Using Quantum ESPRESSO 7.5 with PBEsol, the c-axis thermal expansion coefficient at 300 K, transverse speed of sound and basal-plane lattice thermal conductivity at 300 K were computed for 9 crystals of space group R-3m. The table below summarises the results.

| crystal | c-axis thermal expansion coefficient at 300 K (×10⁻⁶/K) | transverse speed of sound (km/s) | basal-plane lattice thermal conductivity at 300 K (W/(m K)) |
|---|---|---|---|
| Sr2IN | 16.63 | 2.358 | 3.1 |
| RbLaS2 | 23.19 | 2.392 | 3.7 |
| RbYS2 | 19.31 | 2.773 | 4.6 |
| KTlO2 | 21.16 | 2.139 | 5.3 |
| BaHgO2 | 4.61 | 1.347 | 5.9 |
| CdGeN2 | 11.61 | 3.200 | 8.9 |
| MgZnO2 | 12.03 | 3.995 | 11.1 |
| NaInO2 | 21.33 | 3.216 | 12.3 |
| NaCoO2 | 16.23 | 4.300 | 47.6 |

A higher basal-plane lattice thermal conductivity at 300 K was usually found in the crystals whose transverse speed of sound was higher. This tendency did not hold for RbLaS2 and BaHgO2. Although RbLaS2 had the higher transverse speed of sound (2.392 km/s against 1.347 km/s), its basal-plane lattice thermal conductivity at 300 K of 3.7 W/(m K) was lower than the 5.9 W/(m K) of BaHgO2. No crystal in the table exceeded NaCoO2 in transverse speed of sound (4.300 km/s), and none fell below BaHgO2 (1.347 km/s).